### Calculated maximum gap near the Fermi level and maximum shift of a host atom of nitrogen vacancies in crystals that contain nitrogen

Table entries give the maximum gap near the Fermi level and maximum shift of a host atom for 9 nitrogen vacancies in crystals that contain nitrogen. These values come from PBE calculations carried out in Quantum ESPRESSO.

| crystal | crystal structure | defect | max. gap near the Fermi level (eV) | max. shift of a host atom (Å) |
|---|---|---|---|---|
| YSc3Al2N6 | P3m1 | N vacancy (site 5 of 6), cell of 47 atoms | 0.270 | 0.07 |
| YScAlN3 | P3m1 | N vacancy (next to 3 Sc and 3 Y), cell of 23 atoms | 0.361 | 0.07 |
| Sc3AlN4 | Pm-3m | N vacancy (next to 6 Sc), cell of 31 atoms | 0.578 | 0.06 |
| InAlN2 | P3m1 | N vacancy (site 5 of 6), cell of 35 atoms | 0.585 | 0.58 |
| Si3Ge3N8 | P-6 | N vacancy (next to 1 Ge and 2 Si), cell of 27 atoms | 0.691 | 0.30 |
| Si3GeSn2N8 | Pm | N vacancy (site 2 of 8), cell of 27 atoms | 0.925 | 0.22 |
| InN | zinc blende | N vacancy, cell of 31 atoms | 0.932 | 0.03 |
| GaInN2 | Pmc2_1 | N vacancy (site 2 of 2), cell of 31 atoms | 1.489 | 0.21 |
| Mg2SiGeN4 | Pc | N vacancy (site 4 of 4), cell of 31 atoms | 1.732 | 0.14 |

The maximum shift of a host atom ranges from 0.03 Å for the N vacancy in InN to 0.58 Å for the N vacancy in InAlN2. There is no discernible relation between the maximum shift of a host atom and the maximum gap near the Fermi level in these data. Averaged over the 3 crystals that contain scandium, the maximum shift of a host atom is 0.07 Å. The remaining crystals average 0.25 Å.